This table collects outward shift of the neighbours, maximum shift of a host atom and defect formation energy for 17 point defects in crystals that contain sulfur, all obtained from PBEsol calculations in VASP.

```
crystal     crystal structure                                                                defect  mean outward shift of neighbours (Å)  max. shift of a host atom (Å)  defect formation energy (eV)
Zn3Cd3Se5S               P3m1                            Se vacancy (site 4 of 5), cell of 35 atoms                                −0.574                          0.707                          2.15
Lu2CdS4                spinel                                           S vacancy, cell of 27 atoms                                −0.234                          1.196                          3.46
MgHgS2                    R3m                                          Mg vacancy, cell of 27 atoms                                −0.086                          0.216                          5.45
W2SnSe2S4                   –              Sn-on-Se antisite (8-fold site), sheet, cell of 27 atoms                                −0.056                          0.616                          1.91
Ga2Cu2SeS3                 C2                                   Cu-on-Ga antisite, cell of 32 atoms                                −0.043                          0.090                          1.30
Al2CuS4                     –              Cu-on-Al antisite (4-fold site), sheet, cell of 28 atoms                                −0.030                          0.179                          0.92
PdS                 NiAs type  Pd vacancy, +2% biaxial strain in the (0001) plane, cell of 35 atoms                                −0.018                          0.152                          0.34
RbCu4S3                P4/mmm                                          Rb vacancy, cell of 31 atoms                                 0.000                          0.036                          2.34
AlCuS2                  I-42d                                   Al-on-Cu antisite, cell of 32 atoms                                 0.025                          0.086                          2.59
MgAl2S4                  Pnma                                          Mg vacancy, cell of 27 atoms                                 0.043                          0.183                          5.83
CrCuS2                    R3m  Cr vacancy, +3% biaxial strain in the (0001) plane, cell of 27 atoms                                 0.044                          0.292                          1.83
Pb4Se3S                P4/mmm                                    Se-on-S antisite, cell of 32 atoms                                 0.050                          0.065                         −0.04
Cd2SeS                   P3m1                                    Se-on-S antisite, cell of 36 atoms                                 0.086                          0.100                          0.11
AlTlSeS                   R3m                                   Al-on-Se antisite, cell of 28 atoms                                 0.176                          0.180                          3.05
RbTmS2                   R-3m                                          Tm vacancy, cell of 27 atoms                                 0.236                          0.259                          8.36
ZrTiS4                 P2_1/m                   S vacancy (next to 1 Ti and 2 Zr), cell of 23 atoms                                 0.288                          0.479                          2.23
Pd3Bi2S2                 R-3m                                   Bi-on-Pd antisite, cell of 28 atoms                                 0.331                          0.399                          2.01
```

Of all entries, the Bi-on-Pd antisite in Pd3Bi2S2 has the largest outward shift of the neighbours (0.331 Å). The smallest belongs to the Se vacancy in Zn3Cd3Se5S (−0.574 Å). No clear relation between the outward shift of the neighbours and the maximum shift of a host atom is apparent in these data.

The energies given are for neutral defects. Atoms added or removed are exchanged with the pure elements.